Data set on crystals of space group C2/m that contain oxygen: density, volume per atom and effective electron mass

Calculated values of density, volume per atom and effective electron mass are given for 10 crystals of space group C2/m that contain oxygen. All calculations were carried out in CP2K at the PBEsol level.

```
crystal    density (g/cm³)  volume per atom (Å³)  electron mass (mₑ)
Sr4GeSnO8              5.6                14.242                0.36
Ba2TaBiO6              8.0                15.882                0.46
HfTiSn2O8              6.8                12.045                0.41
GaInO3                 6.6                11.760                0.20
Sr2SO5                 3.8                15.555                0.48
ScInO3                 5.4                12.712                0.40
TaPb2BiO6              9.8                15.242                0.41
Al2O3                  3.6                 9.536                0.37
Li3Ag5O4               6.1                14.194                0.79
LuGaO3                 8.1                12.039                0.33
```

The volumes per atom roughly follow the effective electron masses, with the larger volumes per atom found mostly among the crystals of larger effective electron mass. A counterexample is HfTiSn2O8, whose effective electron mass (0.41 mₑ) is larger than that of Sr4GeSnO8 (0.36 mₑ) but whose volume per atom (12.045 Å³) is smaller than the value for Sr4GeSnO8 (14.242 Å³).